I ran PBE calculations in VASP 6.6.1 for 10 point defects in crystals that contain silver, and the table collects the resulting maximum atomic spin moment and defect formation energy.

| crystal | crystal structure | defect | max. spin moment of an atom (μB) | defect formation energy (eV) |
|---|---|---|---|---|
| InAgO2 | R-3m | Ag vacancy, cell of 27 atoms | 0.091 | 1.391 |
| AlAgO2 | R-3m | Ag vacancy, cell of 27 atoms | 0.091 | 1.147 |
| AgHF2 | R-3m | F interstitial, cell of 53 atoms | 0.091 | −0.973 |
| Ba2NaCu2AgO4 | P-1 | Cu vacancy (8-fold site), cell of 29 atoms | 0.139 | 1.229 |
| Li2Al3AgO6 | C2/m | Li-on-Al antisite (site 1 of 2), cell of 36 atoms | 0.281 | 4.446 |
| ScAgO2 | P6_3/mmc | Sc vacancy, cell of 31 atoms | 0.298 | 12.145 |
| Na5AgF6 | P2/m | Na vacancy (site 3 of 3), cell of 23 atoms | 0.306 | 4.069 |
| NiAgO2 | R-3m | O vacancy, cell of 27 atoms | 0.803 | 1.728 |
| FeAgC2O6 | R-3 | C vacancy, cell of 29 atoms | 2.908 | 4.926 |
| CrAgTe2 | R3m | C interstitial, cell of 29 atoms | 3.091 | 2.885 |

The defect formation energy is highest for the Sc vacancy in ScAgO2, with 12.145 eV, and lowest for the F interstitial in AgHF2, with −0.973 eV. On the whole, the maximum atomic spin moment rises along with the defect formation energy: where the defect formation energy is higher, the maximum atomic spin moment is usually larger too. The trend does not hold everywhere. The Sc vacancy in ScAgO2 has a higher defect formation energy than the C interstitial in CrAgTe2 (12.145 eV vs. 2.885 eV), and still its maximum atomic spin moment (0.298 μB) is smaller than that of the C interstitial in CrAgTe2 (3.091 μB). The defects are neutral, and their energies are for atoms exchanged with the pure elements.